Net spin moment per atom and volume per atom of crystals that contain vanadium

The net spin moment per atom and volume per atom tabulated here were calculated for 15 crystals that contain vanadium. The calculations used PBE and were run in VASP 6.6.1. Of the quantities tabulated, only the mean atomic mass is obtained from the formula rather than calculated.

```
crystal               net moment per atom (μB)  volume per atom (Å³)  mean atomic mass (u)
VO2 (rutile)                             0.333                  10.0                    28
V5B2C2 (P6_3/mmc)                        0.000                  10.1                    33
CaV4Mn3O12 (Im-3)                        0.950                  10.3                    30
Nb2VCN2 (I4mm)                           0.148                  10.4                    46
HfV2WO8 (Pmmm)                           0.279                  11.3                    49
V3Mn3B (Fd-3m)                           0.277                  11.7                    47
V2Mn12P7 (P-6)                           0.670                  11.9                    47
HfTiVCo9 (R3m)                           0.620                  11.9                    67
V4Cu2C (Fd-3m)                           0.000                  11.9                    49
Ta6V3Co3C2 (Imm2)                        0.031                  13.6                   103
Ti2V2Ni4Ge7 (I4/mmm)                     0.090                  14.0                    63
VAl18Co4Ni3 (Cm)                         0.000                  14.3                    36
Y2VB2 (P4_2/mnm)                         0.000                  18.0                    50
LaVCuGe (Pnma)                           0.691                  20.5                    82
VGaIn2 (P4_2/mnm)                        0.228                  22.1                    88
```

Taken as a whole, the table suggests that a higher mean atomic mass usually accompanies a larger volume per atom. One departure from the trend involves VAl18Co4Ni3 and HfV2WO8. The volume per atom is 14.3 Å³ for VAl18Co4Ni3 and 11.3 Å³ for HfV2WO8, whereas the mean atomic mass is 36 u and 49 u respectively, so the mean atomic mass of VAl18Co4Ni3 is lower despite its larger volume per atom. In terms of volume per atom, VGaIn2 (22.1 Å³) and VO2 (10.0 Å³) mark the two ends of the range.